## Computed surface energy and mean nearest-neighbour distance across films with (11-20) faces

So far, 11 films with (11-20) faces have been calculated with SevenNet-l3i5 in SevenNet, and their surface energy and mean nearest-neighbour distance are listed in the table.

```
crystal         crystal structure    film  surface energy (J/m²)  mean nearest-neighbour distance (Å)
ZrHfCN(11-20)                P3m1   8.0 Å                  2.316                               2.2021
LiCoO2(11-20)                R-3m   7.0 Å                  1.317                               1.9076
ThAl2(11-20)               P6/mmm   6.6 Å                  1.192                               2.8002
TaWN2(11-20)                 P3m1   4.5 Å                  1.084                               1.9845
MgZn3O4(11-20)                R3m   8.1 Å                  0.991                               1.9434
LaYAl6(11-20)               P-6m2   6.4 Å                  0.874                               2.8417
Fe2TeSe(11-20)              P-6m2   4.0 Å                  0.536                               2.5261
GaAlSb2(11-20)               P3m1  11.0 Å                  0.427                               2.6555
Mg3Te2S(11-20)               P3m1   6.5 Å                  0.311                               2.5874
NiTe(11-20)             NiAs type   4.0 Å                  0.300                               2.4947
AlGaAsN(11-20)               P3m1   3.6 Å                  0.113                               1.9711
```

As far as this table goes, knowing the surface energy says little about the mean nearest-neighbour distance.